Below you'll find densities of states near the Fermi level for 7 crystals of space group P4/nmm. These are calculated values. I used the unnamed code with r2SCAN+SOC. I didn't relax the structures with the method used here. They had been relaxed with r2SCAN beforehand. The mean atomic mass column comes straight from the formula, not from the calculations.

\begin{tabular}{lrr}
\hline
crystal & mean atomic mass (u) & DOS within 0.2 eV of the Fermi level (states/eV per atom) \\
\hline
BaIrGe & 134.06 & 0.6 \\
YPt2Ge2 & 124.87 & 0.5 \\
LaPt2Si2 & 117.05 & 0.5 \\
Ta2Ni3 & 107.60 & 0.4 \\
TaMoN & 96.97 & 0.3 \\
SrCu2Sb2 & 91.65 & 0.3 \\
Sc2Sb & 70.56 & 0.9 \\
\hline
\end{tabular}

I looked for a relation between density of states near the Fermi level and mean atomic mass. In this table there isn't a clear one.